**Lattice parameter a, elastic constant C11 and shear modulus of crystals with the rock-salt structure that contain selenium**

The table below covers 8 crystals with the rock-salt structure that contain selenium and gives the lattice parameter a, elastic constant C11 and shear modulus of each. PET-MAD-S 1.6 calculations in UPET 0.3.1 supply every value.

```
crystal  a (Å)  C11 (GPa)  shear modulus (GPa)
LaSe      6.10        175                 33.1
CdSe      5.68        111                 30.3
PbSe      6.19        111                 21.9
SnSe      6.03        118                 26.0
GeSe      5.64        155                 37.2
GaSe      5.46         99                 26.5
InSe      5.87         87                 21.9
CaSe      5.94        113                 34.9
```

The table's highest elastic constant C11 belongs to LaSe (175 GPa), its lowest to InSe (87 GPa). In most cases, a crystal whose shear modulus is higher also has a higher elastic constant C11.

CdSe breaks the pattern relative to SnSe. Its shear modulus is higher (30.3 GPa against 26.0 GPa), while its elastic constant C11 is lower (111 GPa against 118 GPa). The elastic constant C11 declines at each step of the series GeSe 155 GPa, SnSe 118 GPa, PbSe 111 GPa, in which one element descends its group.